Listed here are 15 crystals of space group C2 together with their band gap, formation energy and density, which were obtained from revPBE calculations in SIESTA. No calculation is involved in the mean atomic mass, which follows from the composition given by the formula. revPBE usually gives volumes slightly larger than measured ones, and therefore densities that are slightly too low.

```
crystal     band gap (eV)  mean atomic mass (u)  formation energy (eV/atom)  density (g/cm³)
VCoNi3Mo            0.000                 63.65                     -0.1076              8.7
VCo2Ni2Mo           0.000                 63.69                     -0.0588              8.8
Al8Cu2PtRu          0.000                 53.26                     -0.3509              5.6
Al8Ni2PtRu          0.000                 52.45                     -0.4862              5.6
Al8Ag2PtRu          0.000                 60.65                     -0.2046              5.9
CdSi2PbO7           0.757                 44.34                     -1.6969              5.5
Si3SnS8             2.135                 38.29                     -0.5157              2.4
CdSi2SnO7           2.322                 36.30                     -1.9131              4.8
CdSi2GeO7           2.542                 32.11                     -1.8608              4.6
TiCdSi2O7           2.834                 29.86                     -2.3586              4.2
TiSiO4              3.628                 23.32                     -2.7816              2.1
HfTi2O6             3.655                 41.14                     -3.0635              3.1
HfCdSi2O7           3.680                 41.73                     -2.5149              5.4
Zr2HfO6             4.783                 50.77                     -3.1626              3.3
Si2CO6              6.027                 18.24                     -1.8489              2.8
```

In most cases, a higher formation energy goes together with a smaller band gap. This does not hold for Si2CO6 compared with TiSiO4. With a higher formation energy, -1.8489 eV/atom versus -2.7816 eV/atom, Si2CO6 nonetheless has a larger band gap, 6.027 eV versus 3.628 eV. At the upper end of the range of formation energy lies VCo2Ni2Mo with -0.0588 eV/atom, and at the lower end Zr2HfO6 with -3.1626 eV/atom.